## Calculated maximum atomic spin moment, gap between filled and empty levels and change in volume per atom for mercury-doped crystals that contain oxygen

The table below lists the maximum atomic spin moment, gap between filled and empty levels and change in volume per atom of 8 mercury-doped crystals that contain oxygen. All values were calculated with r2SCAN+rVV10 in the unnamed code.

<table>
<tr><th>crystal</th><th>crystal structure</th><th>defect</th><th>max. spin moment of an atom (μB)</th><th>gap between filled and empty levels (eV)</th><th>change in volume (%)</th></tr>
<tr><td>Ga4CdO7</td><td>C2/c</td><td>Hg-doped, cell of 24 atoms</td><td>0.465</td><td>0.47</td><td>2.07</td></tr>
<tr><td>CaAl2O4</td><td>P2_1/m</td><td>Hg-doped, cell of 56 atoms</td><td>0.261</td><td>0.82</td><td>3.16</td></tr>
<tr><td>InGaZnO4</td><td>R3m</td><td>Hg-doped, cell of 28 atoms</td><td>0.241</td><td>0.05</td><td>3.50</td></tr>
<tr><td>In2Si2O7</td><td>C2/m</td><td>Hg-doped, cell of 33 atoms</td><td>0.213</td><td>0.34</td><td>1.06</td></tr>
<tr><td>Al2O3</td><td>R-3c</td><td>Hg-doped, cell of 70 atoms</td><td>0.207</td><td>0.00</td><td>2.17</td></tr>
<tr><td>LiNbO3</td><td>R-3</td><td>Hg-doped, cell of 40 atoms</td><td>0.205</td><td>0.24</td><td>4.89</td></tr>
<tr><td>AlGaIn2O6</td><td>R3</td><td>Hg-doped, cell of 40 atoms</td><td>0.192</td><td>0.00</td><td>3.39</td></tr>
<tr><td>ScAlGaInO6</td><td>R3</td><td>Hg-doped, cell of 40 atoms</td><td>0.184</td><td>0.00</td><td>3.53</td></tr>
</table>

Taking the mean gap between filled and empty levels over the 4 crystals that contain indium gives 0.10 eV. For the remaining crystals, the mean is 0.38 eV. The gap between filled and empty levels and the maximum atomic spin moment tend to go together here. In most cases, a crystal whose gap between filled and empty levels is larger also has a maximum atomic spin moment that is larger, although there can be exceptions. Hg-doped CaAl2O4 does not follow this pattern. Its gap between filled and empty levels of 0.82 eV is larger than the 0.47 eV of Hg-doped Ga4CdO7, yet its maximum atomic spin moment, 0.261 μB, is smaller than that of Hg-doped Ga4CdO7 (0.465 μB).